## Calculated mean nearest-neighbour distance, energy above the bulk and effective electron mass of single layers

We calculated the mean nearest-neighbour distance, energy above the bulk and effective electron mass of 12 single layers with PBE+D3(BJ), running GPAW 26.7.0, and the values are set out in the table below.

```
crystal,mean nearest-neighbour distance (Å),energy above the bulk (J/m²),electron mass (mₑ)
CaClF,2.510,0.30,0.9
NbSeSBr2,2.458,0.30,0.9
Mo4Se5S3,2.453,0.53,0.7
MgCl2,2.505,0.19,0.4
Hf2SeS3,2.564,0.39,0.4
ZrHfSe2S2,2.589,0.42,0.4
InBrO,2.330,0.22,0.4
ZnPS3,2.145,0.32,0.3
Ga3Se2S,2.428,0.31,0.2
GaIn3Se4,2.587,0.31,0.2
BiTeCl,2.968,0.30,0.2
BiAsTeSe2,2.829,0.44,0.1
```

In this table, knowing the energy above the bulk of a crystal said little about its effective electron mass. Of all the crystals listed, Mo4Se5S3 had the highest energy above the bulk and MgCl2 the lowest.